The calculations cover 16 crystals that contain oxygen. They were run with SevenNet-0 in SevenNet. The table collects the resulting volume per atom, formation energy and density. Unlike the other columns, the mean atomic mass is not computed. It is taken from the formula.

| crystal | structure | mean atomic mass (u) | volume per atom (Å³) | formation energy (eV/atom) | density (g/cm³) |
|---|---|---|---|---|---|
| BaSrZrHfO6 | Pmmm | 59 | 14.802 | −3.33 | 6.63 |
| Ba2SrTi3O9 | Pmm2 | 43 | 13.185 | −3.15 | 5.46 |
| Hf2TiGeO8 | P2/m | 50 | 11.459 | −2.93 | 7.31 |
| Sr2ZrSnO6 | P4/mbm | 48 | 14.080 | −2.77 | 5.67 |
| TiNbO4 | Cmmm | 34 | 11.482 | −2.76 | 4.94 |
| Eu2O3 | P-3m1 | 70 | 15.017 | −2.74 | 7.78 |
| Si3GeO8 | R3m | 24 | 18.185 | −2.50 | 2.17 |
| NaNbO3 | cubic perovskite | 33 | 12.884 | −2.42 | 4.22 |
| HfNbSnPbO6 | F-43m | 69 | 14.102 | −2.21 | 8.16 |
| ZrGe3O8 | Immm | 36 | 10.678 | −2.00 | 5.66 |
| TaNO | P2_1/c | 70 | 10.919 | −1.97 | 10.69 |
| Ga2O3 | R-3c | 37 | 10.052 | −1.85 | 6.19 |
| SrRuO3 | P4/mbm | 47 | 12.562 | −1.79 | 6.26 |
| Ca4As2O | I4/mmm | 47 | 23.081 | −1.74 | 3.35 |
| LiGa2AgO4 | P3m1 | 40 | 12.713 | −1.42 | 5.20 |
| Cu6AsPO8 | P23 | 38 | 11.260 | −0.88 | 5.67 |

The density is highest for TaNO (10.69 g/cm³). It is lowest for Si3GeO8 (2.17 g/cm³). Crystals with a higher mean atomic mass mostly have a higher density as well. This is a tendency, not a strict rule. Ca4As2O and ZrGe3O8 do not fit the tendency. Ca4As2O has a higher mean atomic mass (47 u, against 36 u for ZrGe3O8). Its density is lower all the same (3.35 g/cm³, against 5.66 g/cm³). Ca4As2O is less dense than ZrGe3O8, even with heavier atoms. The explanation lies in how much room they take. In Ca4As2O, each atom occupies 23.081 Å³. In ZrGe3O8, each occupies 10.678 Å³. With density set by mass over volume per atom, this is the full reason.